Density and volume per atom of crystals that contain carbon

What follows is a table of 13 crystals that contain carbon together with their density and volume per atom, each value calculated with MACE-MPA-0 in MACE.

| crystal | structure | density (g/cm³) | volume per atom (Å³) |
|---|---|---|---|
| Si6SnC | R3m | 3.285 | 18.91 |
| Ti4CN3 | C2/m | 5.287 | 9.64 |
| GdB5C | P4mm | 5.559 | 9.53 |
| YNbC2 | R-3m | 6.394 | 13.36 |
| Ge2PbC | R3m | 7.163 | 21.12 |
| In4CN3 | Pm-3m | 8.205 | 12.98 |
| HfCrCN | P4/mmm | 10.288 | 10.35 |
| TaVC2 | P2/m | 10.409 | 10.21 |
| TaNbC2 | Imm2 | 10.540 | 11.73 |
| Hf3AlC2 | P6_3/mmc | 10.624 | 15.28 |
| Ta2AlC | P6_3/mmc | 11.574 | 14.38 |
| HfTa3As2C2 | P3m1 | 12.734 | 14.59 |
| Os2B3C | Pmn2_1 | 13.178 | 8.92 |

No clear connection between the volume per atom and the density can be seen in these results. In this workflow the density is obtained as the mean atomic mass over the volume per atom. When the mass is given in u and the volume in Å³, a factor of 1.6605 converts the result to g/cm³. Among all entries, Ge2PbC shows the largest volume per atom and Os2B3C the smallest volume per atom, with values of 21.12 Å³ and 8.92 Å³ respectively.